The following data cover 16 crystals of space group P3. For each, the table gives the lattice parameter a and density, calculated with SevenNet-0 in SevenNet 0.13.0.

\begin{tabular}{lrr}
\hline
crystal & a (Å) & density (g/cm³) \\
\hline
Na2PClO8 & 5.7547 & 1.4 \\
Na2PBrO8 & 5.8873 & 1.5 \\
Na2PIO8 & 6.0385 & 1.6 \\
Si3GeO8 & 5.1291 & 2.4 \\
Ti2GeSnO8 & 5.7971 & 2.4 \\
Si2GeSnO8 & 5.2841 & 2.8 \\
SiGe2SnO8 & 5.3021 & 3.0 \\
WSiGe2O8 & 5.2784 & 3.2 \\
HfSiGe2O8 & 5.4105 & 3.3 \\
Si2SbAs3O14 & 4.9758 & 3.7 \\
Si2Sb3AsO14 & 5.0861 & 4.1 \\
TiTa3Cr2C6 & 5.1166 & 9.6 \\
Ta3VCr2C6 & 5.0676 & 10.0 \\
Ta3NbCr2N6 & 5.1036 & 10.4 \\
Ta3Nb2CrN6 & 5.2059 & 10.5 \\
Ta2NbN3 & 5.2313 & 11.9 \\
\hline
\end{tabular}

The density and the lattice parameter a tend to run in opposite directions here. Where the density is higher, the lattice parameter a is mostly smaller. One exception is Ta2NbN3. Its density is higher than that of Si2SbAs3O14 (11.9 g/cm³ against 3.7 g/cm³), yet its lattice parameter a is larger (5.2313 Å against 4.9758 Å). The lattice parameter a ranges from 4.9758 Å for Si2SbAs3O14 to 6.0385 Å for Na2PIO8.

Calculations of this kind do not show whether all of these crystals can be made. Some of them exist only on paper.